### Survey of films that contain platinum: maximum atomic spin moment, work function and density of states near the Fermi level

Each of the 6 films that contain platinum in the table has its maximum atomic spin moment, work function and density of states near the Fermi level from a calculation with PBEsol, run in CP2K 2026.2.

| crystal | crystal structure | film | max. spin moment of an atom (μB) | work function (eV) | DOS within 0.2 eV of the Fermi level (states/eV per atom) |
|---|---|---|---|---|---|
| MnFeCoPt(110) | P4mm | 4.0 Å | 4.0 | 4.834 | 0.631 |
| FeNiPt(11-20) | P3m1 | 4.0 Å | 3.2 | 4.822 | 1.122 |
| Co3Pt(111) | Cu3Au type | 4.2 Å | 1.9 | 4.780 | 1.044 |
| Al3CoNiPt(010) | Amm2 | 6.2 Å | 0.3 | 4.878 | 0.535 |
| Mn2PtRuP2(100) | Pmn2_1 | 7.3 Å | 3.5 | 4.886 | 0.660 |
| Fe3Pt(111) | Cu3Au type | 6.4 Å | 3.0 | 4.762 | 1.219 |

The work function ranges from 4.762 eV for Fe3Pt(111) to 4.886 eV for Mn2PtRuP2(100). In general, the density of states near the Fermi level is lower where the work function is larger, though not in every case. Compare FeNiPt(11-20) with Co3Pt(111): a larger work function for FeNiPt(11-20) (4.822 eV against 4.780 eV) comes with a higher density of states near the Fermi level (1.122 states/eV per atom against 1.044 states/eV per atom).